What follows are calculated density of states near the Fermi level, outward shift of the neighbours and maximum shift of a host atom for 11 point defects in crystals that contain aluminium. I did the calculations in VASP at the PBE level.

```
crystal     crystal structure                                                                      defect  DOS within 0.4 eV of the Fermi level (states/eV per atom)  mean outward shift of neighbours (Å)  max. shift of a host atom (Å)
AlRuW                    P3m1                                                Al vacancy, cell of 26 atoms                                                       0.61                                 0.009                           0.07
Ti2TaAl8Ru               Amm2            Al vacancy (next to 6 Al, 2 Ru, 1 Ta and 3 Ti), cell of 35 atoms                                                       0.53                                −0.027                           0.28
AlMo3                   Pm-3n                                                Al vacancy, cell of 31 atoms                                                       0.48                                −0.047                           0.05
Al6Co5Ru               P4/mmm                           Al-on-Co antisite (site 2 of 3), cell of 24 atoms                                                       0.46                                 0.115                           0.12
Al4CuPtIr2                 Pm                                                Cu vacancy, cell of 31 atoms                                                       0.46                                −0.016                           0.08
Al5Co                    P2/m  Al-on-Co antisite, +2% biaxial strain in the (001) plane, cell of 24 atoms                                                       0.41                                 0.096                           0.17
HfTaAlC                 P-3m1                                  C vacancy (next to 6 Hf), cell of 31 atoms                                                       0.40                                 0.057                           0.06
CaAl2InAs                P3m1                                  Al vacancy (4-fold site), cell of 29 atoms                                                       0.35                                −0.361                           0.58
Hf5Al2C3                 R-3m                                          C-on-Al antisite, cell of 30 atoms                                                       0.32                                −0.019                           0.13
Al10WMo                  P312                            W-on-Al antisite (site 5 of 5), cell of 36 atoms                                                       0.25                                −0.018                           0.06
AlInBAs3                 P3m1                                         As-on-In antisite, cell of 24 atoms                                                       0.14                                 0.020                           0.05
```

The outward shift of the neighbours ranges from −0.361 Å for the Al vacancy in CaAl2InAs up to 0.115 Å for the Al-on-Co antisite in Al6Co5Ru. As far as I can tell, knowing the outward shift of the neighbours of a crystal in this set tells you little about its maximum shift of a host atom.